# Screening of point defects in crystals that contain nitrogen by density of states near the Fermi level and distance to the site's neighbours

For this screening we calculated the density of states near the Fermi level and distance to the site's neighbours of 17 point defects in crystals that contain nitrogen using PBEsol as implemented in VASP, and the results are collected in the table.

| crystal | crystal structure | defect | DOS within 0.4 eV of the Fermi level (states/eV per atom) | mean distance to neighbours (Å) |
|---|---|---|---|---|
| WN | wurtzite | O-doped, cell of 36 atoms | 0.6 | 2.1066 |
| TiN | NiAs type | O-doped, cell of 36 atoms | 0.4 | 2.1459 |
| TaMoN2 | P3m1 | C-doped, cell of 32 atoms | 0.3 | 2.1560 |
| TiMoN2 | P-3m1 | O-doped, cell of 36 atoms | 0.3 | 2.1803 |
| HfTi3N4 | Cmmm | 16.7% Zr, +1% biaxial strain in the (001) plane | 0.4 | 2.1861 |
| HfTi2CN2 | P-3m1 | Zr-doped, cell of 24 atoms | 0.3 | 2.2178 |
| Zr2InN | P6_3/mmc | Mo-doped, cell of 32 atoms | 0.4 | 2.2184 |
| ZrHfN2 | P4/mmm | V-doped, cell of 32 atoms | 0.3 | 2.2519 |
| ZrN | Cmcm | 12.5% C, −1.5% biaxial strain in the (11-20) plane | 0.2 | 2.2646 |
| ZrHf4N5 | R-3m | H-doped, cell of 30 atoms | 0.3 | 2.2731 |
| YSc4N5 | I4/mmm | 20% O | 0.1 | 2.3335 |
| ZrHfTiN3 | P3m1 | F-doped, cell of 24 atoms | 0.4 | 2.3639 |
| ZrHfCN | R3m | Se-doped, cell of 28 atoms | 0.3 | 2.5196 |
| Zr2Hf3N5 | R-3m | 6.67% Cl | 0.3 | 2.5327 |
| Zr4Nb2C3N3 | P-3m1 | 16.7% P | 0.3 | 2.6214 |
| Nb2PN | P6_3/mmc | 25% Se | 0.5 | 2.7431 |
| Ti4Al2CN | P-3m1 | Si-doped, cell of 32 atoms | 0.4 | 2.8881 |

There is no clear link between the distance to the site's neighbours and the density of states near the Fermi level in these results. A nearly equal distance to the site's neighbours, 2.3335 Å for YSc4N5 with 20% O and 2.3639 Å for F-doped ZrHfTiN3, does not mean a similar density of states near the Fermi level: here it is 0.1 states/eV per atom against 0.4 states/eV per atom. Averaged over the 4 crystals that contain carbon, the distance to the site's neighbours is 2.5617 Å. For the others it is 2.2889 Å.